I ran PBEsol calculations in VASP for 6 crystals with the rock-salt structure. The table gives their reflectance at 589 nm, heat capacity at 300 K, extinction coefficient at 589 nm and refractive index at 193 nm.

```
crystal  reflectance at 589 nm (%)  isobaric heat capacity at 300 K (J/(K·mol of atoms))  extinction coefficient at 589 nm  refractive index at 193 nm
MgO                            8.3                                                  18.8                               0.0                        2.06
MgSe                          24.0                                                  24.1                               0.0                        2.37
PbSe                          57.7                                                  25.4                               2.9                        1.07
InTe                          54.5                                                  25.8                               2.9                        1.20
ZrN                           93.4                                                  20.1                               3.1                        2.56
SnTe                          73.1                                                  25.5                               5.5                        1.44
```

Heat capacity at 300 K and refractive index at 193 nm mostly move in opposite directions. Where the heat capacity at 300 K is higher, the refractive index at 193 nm is usually lower. Against this, MgSe has a higher heat capacity at 300 K than MgO (24.1 J/(K·mol of atoms) against 18.8 J/(K·mol of atoms)). Its refractive index at 193 nm, 2.37, is higher than that of MgO, 2.06. The highest heat capacity at 300 K belongs to InTe, with 25.8 J/(K·mol of atoms). The lowest belongs to MgO, with 18.8 J/(K·mol of atoms).